## Values of effective hole mass and band gap for crystals that contain selenium

Here 8 crystals that contain selenium are listed with effective hole mass and band gap. These values were calculated in VASP 6.6.1 with BLYP. Before these calculations, all structures were relaxed with PBEsol. The mean atomic mass is not a calculated result. It follows from the formula.

```json
[
  {"crystal": "La4Cu2AgAuSe8", "structure": "P2", "hole mass (mₑ)": 0.9, "band gap (eV)": 1.11, "mean atomic mass (u)": 101.21},
  {"crystal": "La2CuAgSe4", "structure": "Pma2", "hole mass (mₑ)": 0.8, "band gap (eV)": 1.12, "mean atomic mass (u)": 95.64},
  {"crystal": "MnZn3Te3Se", "structure": "Amm2", "hole mass (mₑ)": 0.2, "band gap (eV)": 0.43, "mean atomic mass (u)": 89.11},
  {"crystal": "YCuSe2", "structure": "P2_1/c", "hole mass (mₑ)": 0.3, "band gap (eV)": 0.95, "mean atomic mass (u)": 77.60},
  {"crystal": "NaLiIn2Se4", "structure": "C222_1", "hole mass (mₑ)": 0.6, "band gap (eV)": 1.51, "mean atomic mass (u)": 71.93},
  {"crystal": "P2Se5", "structure": "Fdd2", "hole mass (mₑ)": 0.9, "band gap (eV)": 0.48, "mean atomic mass (u)": 65.26},
  {"crystal": "NaLiGa2Se4", "structure": "C222_1", "hole mass (mₑ)": 0.6, "band gap (eV)": 1.94, "mean atomic mass (u)": 60.66},
  {"crystal": "LiGaSeS", "structure": "Pmn2_1", "hole mass (mₑ)": 0.8, "band gap (eV)": 0.74, "mean atomic mass (u)": 46.92}
]
```

Sorting the table by the effective hole mass does not bring the band gaps into any clear order.

Measured band gaps are usually larger than those from BLYP.